For 10 films with (10-10) faces, work function and density of states near the Fermi level were calculated with GPAW 26.7.0 at the PBEsol level, and the results are collected below. Before these calculations, all structures were relaxed with PBE.

| crystal | crystal structure | film | work function (eV) | DOS within 0.2 eV of the Fermi level (states/eV per atom) |
|---|---|---|---|---|
| Ta2NbC3(10-10) | P-3m1 | 13.7 Å | 4.245 | 0.31 |
| Mg5Ge(10-10) | R32 | 6.3 Å | 3.757 | 0.45 |
| NiTe2(10-10) | CdI2 type | 16.6 Å | 4.817 | 0.56 |
| Ta4W2C3(10-10) | – | 8 Å, W at the surface | 4.117 | 0.65 |
| VP(10-10) | NiAs type | 13.6 Å | 4.838 | 0.85 |
| Hf2S(10-10) | P6_3/mmc | 8.8 Å | 3.969 | 0.91 |
| AlCo(10-10) | R-3m | 5.5 Å | 4.161 | 0.91 |
| AuPt(10-10) | R-3m | 4.1 Å | 5.635 | 0.93 |
| Co(10-10) | hcp | 13.0 Å | 3.854 | 0.94 |
| Ti4Ta(10-10) | – | 13 Å, Ta at the surface | 4.670 | 1.42 |

In this table, density of states near the Fermi level and work function show no clear relation to each other. Ranked by work function, AuPt(10-10) stands at the top with 5.635 eV and Mg5Ge(10-10) at the bottom with 3.757 eV. Close in density of states near the Fermi level, at 0.93 states/eV per atom and 0.94 states/eV per atom, AuPt(10-10) and Co(10-10) still lie well apart in work function, with 5.635 eV and 3.854 eV.